### Calculated density of states near the Fermi level, formation energy and net spin moment per atom for crystals that contain ruthenium

The table below lists the density of states near the Fermi level, formation energy and net spin moment per atom of 13 crystals that contain ruthenium, all calculated with PBE in GPAW 26.7.0.

| crystal | structure | DOS within 0.2 eV of the Fermi level (states/eV per atom) | formation energy (eV/atom) | net moment per atom (μB) |
|---|---|---|---|---|
| Fe2NiRu | P4/mmm | 1.665 | 0.1373 | 1.7 |
| Co3Cu5Ru2 | P-6m2 | 0.829 | 0.1027 | 0.4 |
| Co2Ru4WMo | P-6m2 | 1.128 | 0.1382 | 0.4 |
| CaRu2PbO6 | Imm2 | 0.617 | −1.3535 | 0.3 |
| Ga3Ru5 | Cmmm | 0.692 | −0.1176 | 0.3 |
| VRuSi | P-62m | 1.105 | −0.4617 | 0.3 |
| Ru4SiPb | P-6m2 | 1.391 | 0.3859 | 0.2 |
| TiRuO4 | Cmmm | 0.564 | −1.9308 | 0.2 |
| Ca2RuSnO6 | P4/mmm | 0.291 | −1.8431 | 0.2 |
| Ba2RuPbO6 | C2/m | 0.325 | −1.6065 | 0.2 |
| NbRuO4 | Cmmm | 0.566 | −1.8240 | 0.2 |
| Co2PdRuGe4 | Pm | 0.390 | −0.2480 | 0.1 |
| AlRuBi2O6 | R3 | 0.465 | −1.4190 | 0.1 |

The highest formation energy belongs to Ru4SiPb (0.3859 eV/atom). The lowest formation energy belongs to TiRuO4 (−1.9308 eV/atom). On the whole, the formation energy goes up with the density of states near the Fermi level: where the density of states near the Fermi level is higher, the formation energy tends to be higher too. The tendency does not hold everywhere. Compare TiRuO4 and Ba2RuPbO6: the density of states near the Fermi level is 0.564 states/eV per atom for TiRuO4 and 0.325 states/eV per atom for Ba2RuPbO6, while the formation energy is −1.9308 eV/atom for TiRuO4 and −1.6065 eV/atom for Ba2RuPbO6, so the formation energy of TiRuO4 is lower. If we split the table, the 6 crystals that contain oxygen come to a mean formation energy of −1.6628 eV/atom, compared with −0.0090 eV/atom for the others.